### Crystals of space group P3m1: calculated volume per atom and density

We compute the volume per atom and density of 14 crystals of space group P3m1 with GFN1-xTB, using tblite, and collect the results in the table below. We derive the mean atomic mass from each formula, independently of the calculations.

| crystal | volume per atom (Å³) | density (g/cm³) | mean atomic mass (u) |
|---|---|---|---|
| Si3Ge | 22.56 | 2.887 | 39.2 |
| Al2InBP4 | 20.33 | 3.098 | 37.9 |
| AlGaAsP3 | 22.79 | 3.212 | 44.1 |
| Si7GeC8 | 11.41 | 3.323 | 22.8 |
| AlB5As2N4 | 10.97 | 3.620 | 23.9 |
| NbSi4C5 | 11.80 | 3.733 | 26.5 |
| Si5Ge7 | 23.28 | 3.857 | 54.1 |
| Si3Ge5 | 23.45 | 3.959 | 55.9 |
| Al2InAs2P | 23.02 | 4.203 | 58.3 |
| Si6Ge3Sn2C5 | 15.39 | 4.611 | 42.7 |
| In4SbP3 | 28.27 | 4.949 | 84.2 |
| Ga2In2SbAs3 | 26.58 | 5.589 | 89.5 |
| In6SbAs5 | 29.17 | 5.622 | 98.8 |
| HfTi5CN5 | 9.53 | 7.259 | 41.7 |

A higher mean atomic mass mostly goes with a larger volume per atom in this set. One exception is HfTi5CN5: its mean atomic mass is higher than that of NbSi4C5 (41.7 u against 26.5 u), yet its volume per atom is smaller (9.53 Å³ against 11.80 Å³). For the 4 entries that contain carbon, the average volume per atom comes to 12.03 Å³, while the remaining entries average 23.04 Å³.